Table of effective electron mass, band gap and effective hole mass for crystals of space group Cm

This table records the effective electron mass, band gap and effective hole mass calculated for 10 crystals of space group Cm. VASP was used with PBE throughout. Unlike the other columns, the mean atomic mass followed directly from the chemical formula.

| crystal | electron mass (mₑ) | mean atomic mass (u) | band gap (eV) | hole mass (mₑ) |
|---|---|---|---|---|
| NaLiSi4N6 | 0.448 | 18.86 | 4.5 | 2.42 |
| Hf2Pt2SeS7 | 0.445 | 87.54 | 0.6 | 1.17 |
| LuAl3O6 | 0.367 | 35.19 | 4.0 | 3.55 |
| Al2Ga3BP6 | 0.344 | 38.32 | 1.2 | 0.28 |
| YAl2In2N5 | 0.221 | 44.25 | 1.2 | 1.53 |
| YAlGa4N6 | 0.217 | 39.90 | 2.0 | 1.51 |
| Zn2Cd3Se3S2 | 0.091 | 76.90 | 0.8 | 0.23 |
| Al2In3AsP4 | 0.090 | 59.72 | 1.1 | 0.43 |
| AlGaIn3As2P3 | 0.048 | 68.39 | 0.5 | 0.11 |
| Cd3HgSe2S2 | 0.044 | 94.99 | 0.3 | 0.17 |

The effective hole mass tended to follow the effective electron mass. Crystals whose effective electron mass was larger generally showed a larger effective hole mass. The tendency did not hold for Hf2Pt2SeS7 and YAl2In2N5. Hf2Pt2SeS7 had an effective electron mass of 0.445 mₑ and an effective hole mass of 1.17 mₑ, while YAl2In2N5 had 0.221 mₑ and 1.53 mₑ, so the larger effective electron mass came with the smaller effective hole mass. The calculated effective electron mass was largest for NaLiSi4N6 (0.448 mₑ) and smallest for Cd3HgSe2S2 (0.044 mₑ). Measured band gaps are usually larger than those calculated with PBE.